# Crystals of space group P-43m that contain phosphorus compared by lattice parameter a and formation energy

The table lists the lattice parameter a and formation energy of 7 crystals of space group P-43m that contain phosphorus, calculated with LAK in VASP 6.6.1.

```
crystal  a (Å)  formation energy (eV/atom)
Ga4Sb3P   6.08                       -0.30
In4P3N    5.75                       -0.29
In4SbP3   6.16                       -0.38
Ga4As3P   5.70                       -0.50
Al4As3P   5.67                       -0.62
Al4AsP3   5.55                       -0.71
In4As3P   6.15                       -0.45
```

The lattice parameter a ranges from 5.55 Å for Al4AsP3 to 6.16 Å for In4SbP3. In most pairs of crystals, the one with the larger lattice parameter a also has the higher formation energy.

Compare In4SbP3 with In4P3N: In4SbP3 has the larger lattice parameter a (6.16 Å versus 5.75 Å) but the lower formation energy (-0.38 eV/atom versus -0.29 eV/atom). The mean lattice parameter a is 6.02 Å for the 3 crystals that contain indium and 5.75 Å for all others. The series Al4As3P 5.67 Å, Ga4As3P 5.70 Å, In4As3P 6.15 Å replaces one element by the next heavier member of its group, and the lattice parameter a increases each time.